### Computed minimum direct gaps across a set of crystals that contain germanium

Using Quantum ESPRESSO, the minimum direct gaps of the 12 crystals that contain germanium collected in this table were computed with AM05. Structural relaxation had been carried out separately with r2SCAN, prior to the calculations reported here. The column of mean atomic masses is derived from the formulas rather than computed.

```
crystal              mean atomic mass (u)  minimum direct gap (eV)
Si2GeO6 (C222)                      24.98                    4.822
Si3Ge2O10 (Imm2)                    25.97                    4.733
Y2SiGeO7 (Cm)                       35.50                    4.554
TaAlSiGeO8 (I-4m2)                  36.39                    3.955
BaGe6N8 (Imm2)                      45.68                    3.276
CaGe6N8 (Imm2)                      39.19                    3.199
HfSi2GeO8 (Immm)                    36.27                    2.516
HfIn4Si2GeO14 (Cm)                  45.03                    2.492
HfGe2SnO8 (I-4)                     47.54                    2.429
Ge3Se4O2 (P1)                       62.86                    1.527
Ti3NiPt2Ge3 (I-4m2)                 90.04                    0.817
Si3Ge (Cmcm)                        39.22                    0.467
```

At the upper end of the range of minimum direct gap lies Si2GeO6 with 4.822 eV, and at the lower end Si3Ge with 0.467 eV. There is a general tendency for the minimum direct gap to be smaller where the mean atomic mass is higher. An exception is HfGe2SnO8: its mean atomic mass (47.54 u) is higher than that of Si3Ge (39.22 u), yet its minimum direct gap, 2.429 eV, is larger than that of Si3Ge (0.467 eV). On average, crystals that contain oxygen (8 of them) show a minimum direct gap of 3.378 eV, and the others one of 1.940 eV. A similar mean atomic mass does not guarantee a similar minimum direct gap: CaGe6N8 and Si3Ge have 39.19 u and 39.22 u, respectively, but 3.199 eV and 0.467 eV.